### Mean nearest-neighbour distance, density, formation energy and minimum optical phonon frequency of crystals of space group P3m1

For 13 crystals of space group P3m1 I ran rVV10 calculations in the unnamed plane-wave code to get the mean nearest-neighbour distance, density, formation energy and minimum optical phonon frequency. The values are in the table.

| crystal | mean nearest-neighbour distance (Å) | density (g/cm³) | formation energy (eV/atom) | min. optical phonon at Γ (cm⁻¹) |
|---|---|---|---|---|
| SbTeI | 3.1135 | 5.6 | -0.42 | 61.8 |
| Bi5AsTe3Se3 | 3.0376 | 7.5 | -0.26 | 17.3 |
| HgGeS | 2.8258 | 6.4 | -0.23 | 23.5 |
| Sn2TeSeS2 | 2.7697 | 5.2 | -0.16 | -174.0 |
| Hf2TeSe2S | 2.6946 | 7.1 | -1.24 | 20.8 |
| ScGeSb3S7 | 2.6816 | 4.1 | -0.71 | 10.8 |
| WMoTe2Se2 | 2.6580 | 8.0 | -0.27 | 14.3 |
| Pt2TeSeS2 | 2.5891 | 8.4 | 0.04 | -202.7 |
| AlGaSbAs | 2.5592 | 4.5 | -0.22 | 47.5 |
| PtTeO | 2.4581 | 10.8 | -0.32 | 95.3 |
| VW3Se2S6 | 2.4468 | 6.9 | -0.82 | 16.0 |
| W2MoS6 | 2.4386 | 6.5 | -0.92 | 20.8 |
| AlBTeC | 2.1980 | 4.7 | 0.45 | -79.0 |

In these crystals the density and the formation energy look unrelated. PtTeO has the highest density in the table (10.8 g/cm³), and ScGeSb3S7 has the lowest density (4.1 g/cm³). I split the table: the 3 crystals that contain antimony average 4.7 g/cm³ in density, the remaining ones 7.2 g/cm³. A note on the phonon frequencies: I list imaginary frequencies as negative numbers. Where one appears, the structure is not stable in this form.